The following table contains the band gaps of 13 crystals that contain phosphorus. None of the values are measured. They were obtained from calculations with HSE03 in VASP 6.6.1. The crystal structures were relaxed beforehand with a different method, PBE. The mean atomic mass needs no calculation, since it is determined by the formula of each crystal.

```
crystal       structure  mean atomic mass (u)  band gap (eV)
In4Sb3P           P-43m                   107            0.0
InSbAsP            Pmm2                    86            0.0
OsP2               Pnnm                    84            1.3
TaNbP2               Pc                    84            0.0
Al3Ga3Sb5P         P3m1                    77            0.0
Ga3SbAsP           Imm2                    73            0.7
Ga3In3SbP5           Pm                    69            0.6
AlGaIn2As2P2         P1                    67            1.0
Ga3Sb2P5            R3m                    61            0.4
Ga8SbP7              Cm                    56            1.1
Al2AsP              R3m                    40            1.9
Al5As2P3            R3m                    38            1.8
B2PN              P-4m2                    17            1.1
```

As a rule, though not without exceptions, the crystals whose band gap is larger are those whose mean atomic mass is lower. A case that does not fit is that of OsP2 and Ga3Sb2P5. The band gap is 1.3 eV for OsP2 and 0.4 eV for Ga3Sb2P5, and the mean atomic mass is 84 u and 61 u, so the crystal with the larger band gap here has the higher mean atomic mass.

Calculations of this kind do not show whether all of these crystals can be made, and some of them exist only on paper.